## Calculated change in volume per atom and substitution energy of aluminium-doped crystals

Collected here are the change in volume per atom and substitution energy of 20 aluminium-doped crystals, as obtained from PBEsol calculations in VASP.

\begin{tabular}{lrrrr}
\hline
crystal & crystal structure & defect & change in volume (\%) & substitution energy (eV) \\
\hline
TiSn3SeS7 & Cm & Al-doped, cell of 24 atoms & -3.167 & -0.91 \\
MgZnO2 & P3m1 & Al-doped, cell of 32 atoms & 0.055 & -2.48 \\
Si6SnC & P1 & Al-doped, cell of 32 atoms & -1.922 & -0.36 \\
Zn3Hg2Se3S2 & R3m & Al-doped, cell of 30 atoms & -0.646 & -1.18 \\
CuS & P4\_2/mmc & Al-doped, cell of 32 atoms & 0.857 & -0.92 \\
Mg3ZnO4 & Pm-3m & Al-doped, cell of 32 atoms & 0.846 & -1.67 \\
PdGe & Pnma & Al-doped, cell of 32 atoms & -0.286 & -0.65 \\
Cd & hcp & Al-doped, cell of 36 atoms & -0.010 & 0.49 \\
CdZnS2 & P-4m2 & Al-doped, cell of 32 atoms & -0.098 & 0.12 \\
MgSc2Ga2 & P4/mbm & Al-doped, cell of 30 atoms & -1.069 & -0.36 \\
Y2ScGaN4 & R-3m & Al-doped, cell of 32 atoms & -0.669 & 1.62 \\
NbZn3 & Cu3Au type & Al-doped, cell of 32 atoms & 0.192 & -0.68 \\
Cr2CdS4 & spinel & Al-doped, cell of 28 atoms & -2.345 & -0.62 \\
SiSn & P3m1 & Al-doped, cell of 24 atoms & 0.708 & -0.29 \\
Cd5HgS6 & Pm & Al-doped, cell of 24 atoms & -0.725 & -0.38 \\
ZnCdO2 & P3m1 & Al-doped, −2.4\% biaxial strain in the (0001) plane, cell of 36 atoms & -0.066 & -3.75 \\
TaSi5C6 & P3m1 & Al-doped, cell of 48 atoms & 0.673 & 0.90 \\
NiSe & NiAs type & Al-doped, cell of 32 atoms & 1.612 & -0.46 \\
Sc3InN4 & Pmmm & Al-doped, cell of 32 atoms & -2.195 & -2.59 \\
SnPbSeS & R3m & Al-doped, cell of 28 atoms & -1.987 & -0.10 \\
\hline
\end{tabular}

Here, change in volume per atom and substitution energy vary without any clear connection between them. Al-doped Y2ScGaN4 has the highest substitution energy in the table, 1.62 eV, and Al-doped ZnCdO2 the lowest substitution energy, −3.75 eV.

All defects considered here are neutral. Their energies refer to atoms exchanged with the pure elements.